We report the distance to the site's neighbours and change in volume per atom of 10 bismuth-doped crystals, calculated at the PET-OMat-S level with UPET.

\begin{tabular}{lrrrr}
\hline
crystal & crystal structure & defect & mean distance to neighbours (Å) & change in volume (\%) \\
\hline
SiGe & P2\_1/m & Bi-doped, +2\% biaxial strain in the (001) plane, cell of 32 atoms & 2.714 & 1.12 \\
InTe & rock salt & Bi-doped, cell of 32 atoms & 3.167 & 1.24 \\
Ge2TeSe & P3m1 & Bi-doped, cell of 36 atoms & 3.090 & 1.35 \\
MgCdTe2 & P-4m2 & Bi-doped, cell of 32 atoms & 3.066 & 2.31 \\
Sr4Se3S & R-3m & Bi-doped, cell of 32 atoms & 3.223 & 2.82 \\
GeSnO4 & I-4m2 & Bi-doped, cell of 30 atoms & 2.190 & 3.25 \\
Cu & fcc & Bi-doped, cell of 27 atoms & 2.693 & 5.45 \\
Si3Ge3N8 & C2 & Bi-doped, cell of 28 atoms & 2.180 & 6.15 \\
ZnWO4 & P2/c & Bi-doped, cell of 24 atoms & 2.316 & 6.50 \\
SrTiO3 & P4mm & Bi-doped, cell of 30 atoms & 2.190 & 6.95 \\
\hline
\end{tabular}

A larger distance to the site's neighbours mostly goes with a smaller change in volume per atom, though not in every case. An exception is Bi-doped Sr4Se3S, whose distance to the site's neighbours of 3.223 Å exceeds that of Bi-doped SiGe (2.714 Å), yet whose change in volume per atom (2.82 %) is larger than that of Bi-doped SiGe (1.12 %).